The table lists the net spin moments per atom of 8 crystals of space group I4/mmm, calculated with r2SCAN in VASP. The crystal structures were relaxed beforehand with PBEsol. Mean atomic mass is determined by the formula and was not calculated.

| crystal | net moment per atom (μB) | mean atomic mass (u) |
|---|---|---|
| Gd2SO2 | 2.80 | 75.7 |
| Gd2SeO2 | 2.80 | 85.1 |
| Gd2TeO2 | 2.80 | 94.8 |
| MnRh2Si | 1.16 | 72.2 |
| AlCo3Pb2 | 0.42 | 103.0 |
| K2NiO2 | 0.40 | 33.8 |
| Cs2NiO2 | 0.40 | 71.3 |
| SrFePbBi | 0.00 | 139.9 |

Averaged over the 3 crystals that contain gadolinium, the net spin moment per atom is 2.80 μB. The remaining crystals average 0.48 μB. The net spin moment per atom and the mean atomic mass show no evident connection here.